### Calculated change in volume per atom and distance to the site's neighbours of bromine-doped crystals

The table below lists the calculated change in volume per atom and distance to the site's neighbours of 19 bromine-doped crystals. All values were obtained with PET-OMat-S+D3(BJ) in UPET 0.3.1.

| crystal | crystal structure | defect | change in volume (%) | mean distance to neighbours (Å) |
|---|---|---|---|---|
| Zn3Cd2SeS4 | R3m | Br-doped, cell of 30 atoms | 2.66 | 2.72 |
| In2SeS | R3m | Br-doped, cell of 32 atoms | 1.80 | 2.81 |
| Ge | diamond | Br-doped, cell of 54 atoms | 1.70 | 2.81 |
| Zn2In2S5 | R3m | Br-doped, cell of 36 atoms | 1.45 | 2.43 |
| NaBiCl2F2 | P4mm | Br-doped, cell of 24 atoms | 1.28 | 3.15 |
| MoTeSe | P-6m2 | Br-doped, cell of 24 atoms | 1.01 | 2.61 |
| In4TeSe2S | P3m1 | Br-doped, cell of 32 atoms | 0.92 | 2.85 |
| Zn3CdS4 | P3m1 | Br-doped, cell of 32 atoms | 0.82 | 2.72 |
| Ga4TeSe3 | P3m1 | Br-doped, cell of 48 atoms | 0.77 | 2.70 |
| NbCl4 | C2/m | Br-doped, cell of 30 atoms | 0.72 | 2.68 |
| ZrS2 | CdI2 type | Br-doped, cell of 27 atoms | 0.46 | 2.81 |
| ZrHf2Se3S3 | P3m1 | Br-doped, cell of 36 atoms | 0.43 | 2.78 |
| Ga2SeS | P3m1 | Br-doped, cell of 32 atoms | 0.40 | 2.62 |
| Sn2Se3S | P2/m | Br-doped, cell of 24 atoms | 0.39 | 2.92 |
| W3MoSe8 | Pmm2 | Br-doped, cell of 24 atoms | 0.36 | 2.60 |
| Sn3Se2S4 | P-3m1 | Br-doped, cell of 36 atoms | -0.15 | 2.89 |
| Sb2Te3 | R-3m | Br-doped, cell of 35 atoms | -0.38 | 3.08 |
| AgI | wurtzite | Br-doped, cell of 36 atoms | -0.75 | 2.72 |
| LuIO | P4/nmm | Br-doped, cell of 24 atoms | -0.79 | 3.65 |

In this table, the distance to the site's neighbours and the change in volume per atom show no clear relation to each other. Although Br-doped Zn3Cd2SeS4 and Br-doped NbCl4 are very close in distance to the site's neighbours, at 2.72 Å and 2.68 Å, their values of the change in volume per atom, 2.66 % and 0.72 %, are clearly apart.